Table of density and lattice parameter a: crystals of the Cu3Au type

Calculated values of density and lattice parameter a follow for 18 crystals of the Cu3Au type. Method: PBE. Program: VASP. The column of mean atomic mass needs no calculation, only the formula.

```
crystal  density (g/cm³)  mean atomic mass (u)  a (Å)
Mg3Mn                3.0                    32   4.14
SmH3                 6.4                    38   3.41
Si3Br                3.6                    41   4.24
ZrSi3                4.6                    44   3.99
Ca3Ge                2.8                    48   4.88
Sc3Ge                4.2                    52   4.36
Zn3F                 5.8                    54   3.95
SbS3                 4.8                    54   4.24
Ga3O                 5.8                    56   4.03
BeGe3                5.5                    57   4.06
Sc3Ru                4.9                    59   4.30
TaSi3                7.5                    66   3.89
Rb3Al                2.1                    71   6.09
CsV3                 6.7                    71   4.14
CsCr3                4.3                    72   4.80
ScPd3                9.4                    91   4.01
Cs3W                 5.1                   146   5.73
Ta3Cr               13.9                   149   4.14
```

As a rule, though with exceptions, a crystal with a higher density here has a smaller lattice parameter a. One exception: Cs3W has a higher density than Mg3Mn, 5.1 g/cm³ against 3.0 g/cm³, but a larger lattice parameter a, 5.73 Å against 4.14 Å. Rb3Al has the largest lattice parameter a in the table, at 6.09 Å, and SmH3 the smallest, at 3.41 Å. Among the crystals, the 3 that contain caesium average 4.89 Å in lattice parameter a. The others average 4.25 Å.